## Results for crystals of space group P6_3mc that contain nitrogen: band gap and density

Collected below are the band gap and density of 6 crystals of space group P6_3mc that contain nitrogen, obtained from r2SCAN+D3(BJ) calculations carried out with the unnamed code.

\begin{tabular}{lrr}
\hline
crystal & band gap (eV) & density (g/cm³) \\
\hline
MoN & 0.0 & 9.183 \\
GaIn3N4 & 0.5 & 6.825 \\
CuCNO & 1.8 & 3.697 \\
CuSeCN & 2.1 & 3.654 \\
CuCSN & 2.1 & 3.038 \\
H4NF & 6.6 & 1.021 \\
\hline
\end{tabular}

Of the crystals listed, H4NF has the largest band gap, at 6.6 eV, and MoN the smallest, at 0.0 eV. Where the band gap is larger, the density is usually lower.